For 10 crystals that contain antimony, the formation energy and mean nearest-neighbour distance were calculated with PBEsol using GPAW, and the results are collected in the following table.

```
crystal             formation energy (eV/atom)  mean nearest-neighbour distance (Å)
Sr2NbSbTe6 (P-3m1)                      −0.555                                 2.96
BiSb (rock salt)                         0.027                                 3.14
AlIn3Sb2As2 (Cmm2)                      −0.148                                 2.60
AlIn3Sb2As2 (Pm)                        −0.157                                 2.60
SbTe3H (R-3)                             0.194                                 2.39
BiSbTe2S (R3m)                          −0.003                                 2.93
InAlSb2 (P-4m2)                         −0.100                                 2.71
SiSnSb2 (P4/mmm)                         0.254                                 3.04
Al2SbAs (F-43m)                         −0.241                                 2.53
Cu3SbTe4 (I-42m)                        −0.025                                 2.57
```

Comparing the mean nearest-neighbour distance with the formation energy across the table reveals no clear trend. The formation energy ranges from −0.555 eV/atom for Sr2NbSbTe6 to 0.254 eV/atom for SiSnSb2. Sr2NbSbTe6 and BiSbTe2S have almost the same mean nearest-neighbour distance, 2.96 Å and 2.93 Å, yet their values of the formation energy differ clearly, at −0.555 eV/atom and −0.003 eV/atom. Calculations of this kind do not show whether all of these crystals can actually be made, and some of them exist only on paper.